The following table summarises the minimum optical phonon frequency, mean nearest-neighbour distance and maximum zone-centre phonon frequency without LO shift obtained so far for 18 crystals that contain zirconium. Every value comes from a calculation with MACE-MPA-0, run in MACE.

```
crystal,min. optical phonon at Γ (cm⁻¹),mean nearest-neighbour distance (Å),"max. phonon at Γ, no LO shift (cm⁻¹)"
Zr4Cu3Ir (P4/mmm),-46.4,2.84,172.26
ZrAlNi2 (P6_3/mmc),112.7,2.52,330.55
ZrZn4As2P2 (P4/mmm),27.3,2.49,347.33
Zr5WN6 (C2/m),-66.7,2.25,466.72
ZrNbSiC (R3m),126.1,2.37,467.24
Zr3NbC2N2 (R-3m),110.7,2.29,574.26
ZrVMoN3 (I4mm),80.5,2.07,592.97
ZrTiN2 (P-6m2),190.1,2.21,593.88
Zr2NbSnO8 (P-4m2),-65.6,2.06,625.39
ZrHf2TaO8 (Amm2),-86.7,2.04,652.41
Zr2N2O (I4/mmm),130.9,2.07,686.12
Zr2SnPb3O9 (Pm),-61.5,2.12,686.93
ZrHfGeSnO8 (I-4),60.1,1.95,708.15
CaZr2PbO6 (Pmm2),36.3,2.13,712.81
Zr2TiTaO8 (C2/m),40.9,2.03,720.32
Ba2ZrHfO6 (P4/mmm),80.1,2.28,723.73
ZrGe2O6 (C222),-90.2,1.78,871.11
ZrAlAg2BO6 (R3m),-197.2,1.81,1101.12
```

The largest mean nearest-neighbour distance in the table belongs to Zr4Cu3Ir (2.84 Å), and the smallest to ZrGe2O6 (1.78 Å). The table suggests that a higher maximum zone-centre phonon frequency without LO shift goes, more often than not, with a smaller mean nearest-neighbour distance. The comparison between Ba2ZrHfO6 and Zr2NbSnO8 runs the other way. Although the maximum zone-centre phonon frequency without LO shift of Ba2ZrHfO6 is higher, at 723.73 cm⁻¹ against 625.39 cm⁻¹, its mean nearest-neighbour distance is larger, at 2.28 Å against 2.06 Å.

For the phonon frequencies collected here, a negative number marks an imaginary frequency. When one appears, the structure in this form is not a stable one. It should be kept in mind that these calculations say nothing about whether every crystal listed can be synthesised, and some are known only from theory.